# Work function and net spin moment per atom for a set of films with (100) faces

The table lists the work function and net spin moment per atom of 6 films with (100) faces, calculated with PBEsol in SIESTA. The crystal structures used here had previously been relaxed with LDA.

| crystal | crystal structure | film | work function (eV) | net moment per atom (μB) |
|---|---|---|---|---|
| Co3Pd4(100) | C2/m | 15.7 Å | 4.7 | 1.01 |
| MnO2(100) | – | 9 Å, O at the surface | 6.5 | 1.00 |
| Mn2SeO3(100) | – | 9 Å, Se at the surface | 5.3 | 1.00 |
| Mn2SO3(100) | – | 9 Å, S at the surface | 5.8 | 1.00 |
| TaMnGe4(100) | C2/m | 4.1 Å | 4.5 | 0.46 |
| TiVO4(100) | Cmmm | 12.8 Å | 5.5 | 0.17 |

Net spin moment per atom and work function do not appear to be related in any clear way here.